The following table covers 6 films with (100) faces. It shows their calculated work function, surface energy and density of states near the Fermi level, obtained with r2SCAN in the unnamed plane-wave code.

```
crystal       crystal structure    film  work function (eV)  surface energy (J/m²)  DOS within 0.2 eV of the Fermi level (states/eV per atom)
YCu2(100)                  Imma   4.2 Å                3.61                   1.52                                                        0.9
MgIn3(100)               I4/mmm   6.9 Å                4.11                   0.52                                                        0.5
YIr2Si2(100)             I4/mmm  10.0 Å                4.50                   2.24                                                        0.5
TiWO4(100)                 Cmmm  13.3 Å                4.75                   0.92                                                        0.5
MoSiGe(100)                I4mm  11.5 Å                4.75                   2.44                                                        0.5
NiSi2(100)               I4/mcm   8.2 Å                4.98                   1.29                                                        0.4
```

NiSi2(100) has the largest work function in the table, 4.98 eV. At the other end, YCu2(100) has the smallest work function, 3.61 eV. Compare the columns for density of states near the Fermi level and work function. Where the density of states near the Fermi level is higher, the work function is mostly smaller.